**Computed values: mean nearest-neighbour distance, band gap and density of crystals of space group I4/mcm that contain gallium**

Below are the mean nearest-neighbour distance, band gap and density of 10 crystals of space group I4/mcm that contain gallium. We calculated them with PBE, using VASP. One column is different: the mean atomic mass is taken from the formula, not from the calculations.

| crystal | mean nearest-neighbour distance (Å) | mean atomic mass (u) | band gap (eV) | density (g/cm³) |
|---|---|---|---|---|
| LuGaO3 | 2.01 | 59 | 3.61 | 8.9 |
| YGaO3 | 2.04 | 41 | 3.58 | 6.1 |
| NaGaSe2 | 2.65 | 63 | 1.60 | 4.4 |
| GaTlSe2 | 2.67 | 108 | 0.57 | 6.5 |
| AlGaO3 | 1.90 | 29 | 0.53 | 4.9 |
| GaInO3 | 2.01 | 47 | 0.41 | 6.8 |
| Hf2Ga | 2.79 | 142 | 0.00 | 11.9 |
| Ga2Pt | 2.66 | 112 | 0.00 | 10.9 |
| Ga2Pd | 2.67 | 82 | 0.00 | 8.0 |
| GaAuTe2 | 2.86 | 130 | 0.00 | 8.6 |

Crystals with a larger band gap tend to have a lower mean atomic mass. The rule is not strict. Compare LuGaO3 and AlGaO3. LuGaO3 has the larger band gap, 3.61 eV against 0.53 eV. But its mean atomic mass, 59 u, is higher than the 29 u of AlGaO3. Likewise, compare NaGaSe2 with GaInO3. With 1.60 eV, NaGaSe2 has the larger band gap, while GaInO3 has 0.41 eV. Still, the mean atomic mass of NaGaSe2 is higher: 63 u, whereas GaInO3 has 47 u. For the 4 crystals that contain oxygen, the band gap averages 2.03 eV. For all the others it averages 0.36 eV.

As a rule, PBE gives slightly large volumes. The densities are then slightly too low.